This table covers 11 crystals of four elements. Its columns give the formation energy, volume per atom and Fermi velocity, computed with PBE+D3(BJ) using VASP. One column is different. The mean atomic mass comes from the formula, not from the calculations.

```
crystal   structure  formation energy (eV/atom)  volume per atom (Å³)  mean atomic mass (u)  mean Fermi velocity (×10⁵ m/s)
InHgSeS       P-6m2                     -0.2436                27.262                 106.6                            7.55
ScInGeS        P3m1                     -0.7005                24.450                  66.1                            2.77
CdHgAsF       P-6m2                     -0.6228                23.275                 101.7                            5.87
InCuSeS        P3m1                     -0.3772                22.897                  72.3                            2.67
GaAgSeS         R3m                     -0.0218                21.815                  72.2                            3.55
GaAuSeS          Cm                     -0.1160                21.376                  94.4                            2.92
AlCuAsBr        R3m                     -0.0662                20.821                  61.3                            5.98
GaAgSeS        Amm2                     -0.2791                20.158                  72.2                            8.73
AlAuPBr         R3m                     -0.2447                20.007                  83.7                            4.50
ZnSiCS          R3m                      0.2591                15.441                  34.4                            3.37
InAuNF          R3m                     -0.0971                15.373                  86.2                            1.85
```

In the table, GaAgSeS (Amm2) has the highest Fermi velocity. That value is 8.73 ×10⁵ m/s. At the other end sits InAuNF, with 1.85 ×10⁵ m/s. Put the volume per atom next to the Fermi velocity. No clear pattern shows up in this set. Group the crystals. The 3 that contain gold have a mean Fermi velocity of 3.09 ×10⁵ m/s. The remaining ones have a mean of 5.06 ×10⁵ m/s. Whether all of these crystals can be made is a separate question. Calculations like these do not answer it. Some of the crystals exist only on paper.